### Crystals of three elements: calculated degree of spin polarisation near the Fermi level and net spin moment per atom

Calculations with WC in GPAW 26.7.0 supply the degree of spin polarisation near the Fermi level and net spin moment per atom of the 7 crystals of three elements gathered in the following table. All structures had first been relaxed with PBE. Only the mean atomic mass was not calculated, since it follows directly from the formula.

| crystal | structure | degree of spin polarisation (%) | net moment per atom (μB) | mean atomic mass (u) |
|---|---|---|---|---|
| Zr2FeB2 | P4/mbm | 0.84 | 0.05 | 51.98 |
| TiCr2Ge6 | C222 | 2.86 | 0.19 | 65.29 |
| FePdRh2 | P4mm | 5.03 | 0.71 | 92.02 |
| Co2SiGe | Pmn2_1 | 23.19 | 0.14 | 54.65 |
| VMnP | P4/nmm | 28.71 | 0.33 | 45.62 |
| Fe2PdPt | P4/mmm | 51.00 | 1.64 | 103.30 |
| Fe2CoNi | P4/mmm | 74.33 | 1.98 | 57.33 |

Broadly, the degree of spin polarisation near the Fermi level and the net spin moment per atom move in the same direction: the higher the one, the larger the other, with some exceptions. One exception is Co2SiGe: its degree of spin polarisation near the Fermi level is higher than that of TiCr2Ge6 (23.19 % against 2.86 %), yet its net spin moment per atom, 0.14 μB, is smaller than that of TiCr2Ge6, 0.19 μB. At the top of the range in degree of spin polarisation near the Fermi level stands Fe2CoNi with 74.33 %, while Zr2FeB2, with 0.84 %, sits at the bottom.